The minimum direct gap, formation energy, volume per atom and effective electron mass of 17 crystals of space group R3 that contain oxygen are given below. These values come from calculations with PBE in VASP 6.6.1.

| crystal | minimum direct gap (eV) | formation energy (eV/atom) | volume per atom (Å³) | electron mass (mₑ) |
|---|---|---|---|---|
| MgSeO | 1.52 | -1.35 | 15.2 | 0.86 |
| AlBi3O6 | 2.54 | -1.55 | 14.6 | 1.56 |
| CaCdSn2O6 | 1.86 | -1.85 | 13.8 | 0.25 |
| ZrMn2SnO6 | 1.24 | -2.05 | 12.2 | 0.36 |
| Sn3PO4F3 | 3.95 | -2.05 | 18.8 | 0.88 |
| LaTaPb2O6 | 2.45 | -2.32 | 16.2 | 1.34 |
| LiTa2AgO6 | 2.38 | -2.34 | 11.9 | 1.02 |
| Ta2PbO6 | 3.19 | -2.55 | 14.1 | 1.16 |
| KLiTa2O6 | 2.71 | -2.65 | 12.9 | 0.66 |
| BaSc2SnO6 | 2.97 | -2.79 | 13.8 | 0.54 |
| LuScAlInO6 | 3.75 | -2.84 | 12.9 | 0.41 |
| LuSc3Al2Ga2O12 | 4.41 | -2.95 | 10.7 | 0.53 |
| Y2ScInO6 | 3.81 | -3.05 | 13.6 | 0.49 |
| Sc3GaO6 | 4.31 | -3.07 | 11.5 | 1.71 |
| Y3GaO6 | 4.18 | -3.07 | 13.4 | 0.46 |
| LuAl3O6 | 4.99 | -3.12 | 9.8 | 0.38 |
| La5ScO9 | 3.92 | -3.43 | 16.2 | 1.21 |

A tendency appears when we sort by the formation energy. As the formation energy becomes higher, the minimum direct gap mostly becomes smaller. Sn3PO4F3 and BaSc2SnO6 run against this tendency. Although Sn3PO4F3 has the higher formation energy (-2.05 eV/atom, compared with -2.79 eV/atom for BaSc2SnO6), its minimum direct gap of 3.95 eV is larger than the 2.97 eV of BaSc2SnO6. Next, compare LuSc3Al2Ga2O12 with La5ScO9. This comparison also goes against the tendency. The formation energy is -2.95 eV/atom for LuSc3Al2Ga2O12 and -3.43 eV/atom for La5ScO9, so the formation energy of LuSc3Al2Ga2O12 is higher. The minimum direct gap is 4.41 eV for LuSc3Al2Ga2O12 and 3.92 eV for La5ScO9. Thus the minimum direct gap of LuSc3Al2Ga2O12 is larger than that of La5ScO9. Some crystals here contain scandium, namely 6 of them. Their formation energy averages -3.02 eV/atom. The rest average -2.26 eV/atom.